Listed here are 7 crystals of space group Immm together with their refractive index and mean nearest-neighbour distance, each value having been calculated at the PBE level in VASP 6.6.1.

| crystal | long-wavelength refractive index | mean nearest-neighbour distance (Å) |
|---|---|---|
| TiSi3O8 | 2.141 | 1.7975 |
| TiGe3O8 | 2.308 | 1.9108 |
| Al2InN3 | 2.567 | 2.0592 |
| Li2PdS2 | 2.752 | 2.3809 |
| Hf2SiGeO8 | 2.127 | 1.8857 |
| Sc2AlN3 | 3.026 | 2.1413 |
| Hf2TiO6 | 2.608 | 2.1351 |

- A larger mean nearest-neighbour distance is usually accompanied by a higher refractive index in this table.
- Not every crystal fits. Li2PdS2 has a larger mean nearest-neighbour distance than Sc2AlN3 (2.3809 Å against 2.1413 Å), but a lower refractive index (2.752 against 3.026).
- The mean nearest-neighbour distance is largest for Li2PdS2, with 2.3809 Å, and smallest for TiSi3O8, with 1.7975 Å.